## Computed values for crystals of space group C2/m: band gap on the k-point mesh and formation energy

The table below lists the calculated band gap on the k-point mesh and formation energy of 14 crystals of space group C2/m, obtained with PBE+U in VASP. Zero stands for any gap under 0.1 eV.

```json
[
  {"crystal": "Rb2Ni3PdO6", "gap on the k-point mesh (eV)": 1.6, "formation energy (eV/atom)": -1.163},
  {"crystal": "NiPbBiO5", "gap on the k-point mesh (eV)": 0.0, "formation energy (eV/atom)": -1.164},
  {"crystal": "Na3CoNi4O8", "gap on the k-point mesh (eV)": 0.0, "formation energy (eV/atom)": -1.369},
  {"crystal": "FeCo3Ge2O8", "gap on the k-point mesh (eV)": 1.4, "formation energy (eV/atom)": -1.700},
  {"crystal": "NiMoO4", "gap on the k-point mesh (eV)": 3.2, "formation energy (eV/atom)": -1.817},
  {"crystal": "Ca2Co3O5", "gap on the k-point mesh (eV)": 1.9, "formation energy (eV/atom)": -1.990},
  {"crystal": "Cr4GeO8", "gap on the k-point mesh (eV)": 0.3, "formation energy (eV/atom)": -2.077},
  {"crystal": "NaV4O10", "gap on the k-point mesh (eV)": 0.0, "formation energy (eV/atom)": -2.330},
  {"crystal": "Rb2CrCo3F12", "gap on the k-point mesh (eV)": 0.3, "formation energy (eV/atom)": -2.688},
  {"crystal": "BaLu2Co2O7", "gap on the k-point mesh (eV)": 0.0, "formation energy (eV/atom)": -2.729},
  {"crystal": "Rb2ZnFe3F12", "gap on the k-point mesh (eV)": 0.0, "formation energy (eV/atom)": -2.760},
  {"crystal": "Ti3VTl2O9", "gap on the k-point mesh (eV)": 1.9, "formation energy (eV/atom)": -2.803},
  {"crystal": "Li3Ti2VO6", "gap on the k-point mesh (eV)": 0.0, "formation energy (eV/atom)": -2.836},
  {"crystal": "LiHf2FeF11", "gap on the k-point mesh (eV)": 4.3, "formation energy (eV/atom)": -3.759}
]
```

At one end of the range sits Rb2Ni3PdO6, with a formation energy of -1.163 eV/atom. At the other end is LiHf2FeF11, with -3.759 eV/atom. Within this table, the formation energy and the band gap on the k-point mesh show no clear relation to each other.